Films that contain oxygen: ionisation energy, surface energy, net spin moment per atom and electron affinity

This brief covers 10 films that contain oxygen. For each, it gives ionisation energy, surface energy, net spin moment per atom and electron affinity. The values come from PBE calculations run in the unnamed code.

```
crystal           crystal structure    film  ionisation energy (eV)  surface energy (J/m²)  net moment per atom (μB)  electron affinity (eV)
TiVO4(100)                   Pmn2_1   4.4 Å                     5.4                   1.19                     0.165                   5.311
TiTaO4(110)                  I4_1md   9.5 Å                     4.4                   0.86                     0.166                   4.284
LiLa2RuO6(010)               P2_1/c   8.7 Å                     4.9                   1.03                     0.300                   4.431
Li2CrO3(010)                     Cc   4.2 Å                     3.2                   0.90                     0.333                   3.074
La2AlFeO6(11-20)                R-3   8.3 Å                     4.8                   0.89                     0.500                   4.486
VMnO4(100)                   Pmn2_1   4.3 Å                     6.1                   0.88                     0.667                   5.999
MgCoO2(100)                  Pmn2_1   4.9 Å                     3.9                   0.90                     0.750                   3.586
Ba2MnO3(001)                   C2/c  12.7 Å                     2.2                   0.59                     0.833                   1.609
MnMoO4(001)                    P2/c   5.0 Å                     5.9                   0.39                     0.833                   4.377
NaFeO2(11-20)                  R-3m   9.2 Å                     3.5                   0.55                     1.083                   3.356
```

Sorting by ionisation energy roughly sorts by electron affinity too. The crystals with a higher ionisation energy mostly show a larger electron affinity. Compare MnMoO4(001) with La2AlFeO6(11-20). The ionisation energy of MnMoO4(001) is higher, at 5.9 eV against 4.8 eV. The electron affinity of MnMoO4(001) is smaller, at 4.377 eV against 4.486 eV. This breaks the trend. No crystal here exceeds VMnO4(100) in electron affinity, at 5.999 eV. None falls below Ba2MnO3(001), at 1.609 eV.